Crystals of four elements compared by band gap and minimum optical phonon frequency

Calculations with PBEsol in VASP give the band gap and minimum optical phonon frequency of 11 crystals of four elements, collected in the table below.

```
crystal     structure  band gap (eV)  min. optical phonon at Γ (cm⁻¹)
CsSr2AsCl2      P-6m2           0.48                            33.96
Zn2CdSe2S       I-4m2           1.02                            49.54
AlInBiP           R3m           0.00                            41.46
Y2ScAlO6          R-3           4.37                           119.61
ZnGeCS           Pmm2           0.23                           129.91
VInCd2O6         C2/m           1.15                          -108.96
TiNb3CN3          R3m           0.00                           118.59
LiCNO             R3m           4.65                            88.81
Al2BSb2As       I-4m2           0.00                            64.89
NbVCO            P3m1           0.00                           174.76
GaIn3As3P         R3m           0.00                            37.28
```

The 4 crystals that contain oxygen have a mean band gap of 2.54 eV, the others one of 0.25 eV. As for band gap and minimum optical phonon frequency, the table gives no sign that one tracks the other.

Reading the table requires one convention: a negative phonon frequency represents an imaginary frequency. Such a frequency means this form of the structure is not stable.